We look at the formation energy, Fermi velocity and mean nearest-neighbour distance of 11 crystals that contain tantalum. The numbers are calculated, not measured. The method is PBE, and the program is ABINIT.

<table>
<tr><th>crystal</th><th>structure</th><th>formation energy (eV/atom)</th><th>mean Fermi velocity (×10⁵ m/s)</th><th>mean nearest-neighbour distance (Å)</th></tr>
<tr><td>TaCo2Ir</td><td>P4/mmm</td><td>−0.3919</td><td>3.038</td><td>2.6442</td></tr>
<tr><td>ZrTa</td><td>P4/mmm</td><td>0.2099</td><td>4.107</td><td>2.9205</td></tr>
<tr><td>TiTa</td><td>P4/mmm</td><td>0.1210</td><td>3.412</td><td>2.7976</td></tr>
<tr><td>TaNi3</td><td>I4/mmm</td><td>−0.3699</td><td>4.252</td><td>2.5703</td></tr>
<tr><td>HfTa</td><td>P4/mmm</td><td>0.2014</td><td>4.284</td><td>2.9459</td></tr>
<tr><td>TaAl</td><td>CsCl type</td><td>0.0845</td><td>4.273</td><td>2.7920</td></tr>
<tr><td>TaAl</td><td>WC type</td><td>−0.1902</td><td>5.873</td><td>2.8710</td></tr>
<tr><td>TaAlWC</td><td>R3m</td><td>−0.1916</td><td>3.802</td><td>2.3168</td></tr>
<tr><td>TaVMo</td><td>P3m1</td><td>−0.0564</td><td>3.780</td><td>2.6930</td></tr>
<tr><td>TiTaN2</td><td>Imm2</td><td>−1.2901</td><td>2.482</td><td>2.1904</td></tr>
<tr><td>TaMo3</td><td>Cmmm</td><td>−0.0682</td><td>6.704</td><td>2.7297</td></tr>
</table>

The range of the mean nearest-neighbour distance runs from 2.1904 Å for TiTaN2 to 2.9459 Å for HfTa. The formation energy and the mean nearest-neighbour distance tend to go together. A higher formation energy mostly comes with a larger mean nearest-neighbour distance. One exception is TaAl (CsCl type) against TaAl (WC type). TaAl (CsCl type) has the higher formation energy (0.0845 eV/atom against −0.1902 eV/atom). Yet its mean nearest-neighbour distance is smaller: 2.7920 Å against 2.8710 Å. In TiTa 2.7976 Å, ZrTa 2.9205 Å, HfTa 2.9459 Å, one element moves down its group. At each step the mean nearest-neighbour distance increases.